Calculations with PBEsol in GPAW supply the densities of 10 crystals that contain rhodium, which the following table sets side by side. We take the mean atomic mass straight from each formula rather than from the calculations.

| crystal | structure | mean atomic mass (u) | density (g/cm³) |
|---|---|---|---|
| MgRh | CsCl type | 64 | 7.2 |
| YRhAs | I4_1md | 89 | 7.6 |
| Al6CoRhRu4 | P4mm | 61 | 7.8 |
| Cu7Rh | P-6m2 | 68 | 8.8 |
| InCuAgRh | Pmmm | 97 | 10.6 |
| Cu3AgRh2 | Pm | 84 | 10.6 |
| Cu6RhIr | P-6m2 | 85 | 11.5 |
| Hf2VRh | P4/mmm | 128 | 12.5 |
| AuRhBi4 | I422 | 189 | 13.0 |
| TaRh6Mo | P-6m2 | 112 | 13.2 |

Between MgRh, at 7.2 g/cm³, and TaRh6Mo, at 13.2 g/cm³, lie the densities of all the other crystals. Where the density is higher, the mean atomic mass tends to be higher too. With a density of 8.8 g/cm³, Cu7Rh outranks YRhAs at 7.6 g/cm³. Its mean atomic mass, however, comes out lower: 68 u for Cu7Rh against 89 u for YRhAs. Extra space outweighs the extra mass. Each atom of YRhAs takes up 19.486 Å³, each atom of Cu7Rh only 12.968 Å³, so YRhAs ends up less dense despite its heavier atoms, because density is mean atomic mass over volume per atom. Compare AuRhBi4 and TaRh6Mo: almost equal in density (13.0 g/cm³ and 13.2 g/cm³), they part ways in mean atomic mass (189 u and 112 u).